## Volume per atom, minimum optical phonon frequency and maximum zone-centre phonon frequency without LO shift computed for crystals that contain tin

For 8 crystals that contain tin we compute the volume per atom, minimum optical phonon frequency and maximum zone-centre phonon frequency without LO shift with PBE, using VASP 6.6.1, and collect the results in the table below.

```
crystal	volume per atom (Å³)	min. optical phonon at Γ (cm⁻¹)	max. phonon at Γ, no LO shift (cm⁻¹)
K2SnCl6 (Fm-3m)	29.79	-42	292
Si2Ge3Sn (I-4m2)	24.33	63	372
InAgSn (P3m1)	24.04	41	114
Be2Sn (antifluorite)	16.37	271	344
La2TiSnO6 (R-3)	14.85	-89	603
Sr3Zr2SnO9 (P4/mmm)	14.34	-41	758
Sc2GeSnO7 (Cm)	13.80	30	903
SrHfTiSnO6 (F-43m)	13.18	-143	820
```

K2SnCl6 shows the largest volume per atom in the table (29.79 Å³), while SrHfTiSnO6 shows the smallest (13.18 Å³). A higher maximum zone-centre phonon frequency without LO shift tends to go with a smaller volume per atom in this table. K2SnCl6 and InAgSn depart from the trend. With a maximum zone-centre phonon frequency without LO shift of 292 cm⁻¹, K2SnCl6 exceeds InAgSn (114 cm⁻¹), yet the volume per atom of K2SnCl6, 29.79 Å³, is larger than that of InAgSn, 24.04 Å³. Averaged over the 4 crystals that contain oxygen, the volume per atom is 14.04 Å³. For the rest of the table it is 23.63 Å³. In the table, a negative frequency denotes an imaginary one, and an imaginary frequency indicates that the structure is not stable in this form.